For 11 crystals that contain cadmium, the shear modulus and elastic constant C33 given here were computed at the MACE-MPA-0+D3(BJ) level using MACE.

```
crystal,structure,shear modulus (GPa),C33 (GPa)
MgTiCdSnO6,R3,64,227
MgZn3CdO5,R3m,35,214
CdSnO3,R32,49,190
Sc2CdSnO6,P-6m2,28,147
Al2CdSiO6,P-3m1,52,118
MgZnCd2S4,P3m1,16,104
CdO,wurtzite,16,96
CdTe,P3_221,18,90
In3TlCdAs4Se,R3m,16,88
Cd3Hg2SeS4,R3m,12,84
CdTe,wurtzite,10,65
```

Of all entries, MgTiCdSnO6 shows the highest shear modulus (64 GPa). At the other end stands CdTe (wurtzite), with 10 GPa. In general, the elastic constant C33 rises with the shear modulus, though not in every case. A case that does not fit is the comparison of Al2CdSiO6 (shear modulus 52 GPa, elastic constant C33 118 GPa) with MgZn3CdO5 (shear modulus 35 GPa, elastic constant C33 214 GPa), where the higher shear modulus is accompanied by a lower elastic constant C33. The 6 crystals that contain oxygen have a mean shear modulus of 41 GPa, compared with 14 GPa for the others.